The table below gives the Fermi velocity, density of states near the Fermi level and maximum zone-centre phonon frequency without LO shift of 10 crystals that contain silicon, all calculated with r2SCAN in the unnamed plane-wave code.

| crystal | mean Fermi velocity (×10⁵ m/s) | DOS within 0.2 eV of the Fermi level (states/eV per atom) | max. phonon at Γ, no LO shift (cm⁻¹) |
|---|---|---|---|
| PdWSi (half-Heusler) | 2.4 | 1.7 | 251 |
| PtWSi (half-Heusler) | 2.9 | 1.1 | 251 |
| ZrNbSi (P3m1) | 4.7 | 0.6 | 402 |
| Ti2SiGe (P2/m) | 3.7 | 0.5 | 350 |
| TaWSi2 (P-6m2) | 4.9 | 0.5 | 428 |
| PdPtSi (half-Heusler) | 6.8 | 0.4 | 323 |
| Nb2SiC (P-6m2) | 3.1 | 0.4 | 618 |
| Ta2SiGe (Pmm2) | 7.3 | 0.3 | 372 |
| PtSi2 (fluorite) | 7.1 | 0.3 | 302 |
| Cd2Si (antifluorite) | 9.2 | 0.2 | 177 |

No consistent connection between the maximum zone-centre phonon frequency without LO shift and the Fermi velocity can be seen among these crystals. No crystal in the table exceeds the maximum zone-centre phonon frequency without LO shift of Nb2SiC, which is 618 cm⁻¹, and none falls below that of Cd2Si, which is 177 cm⁻¹.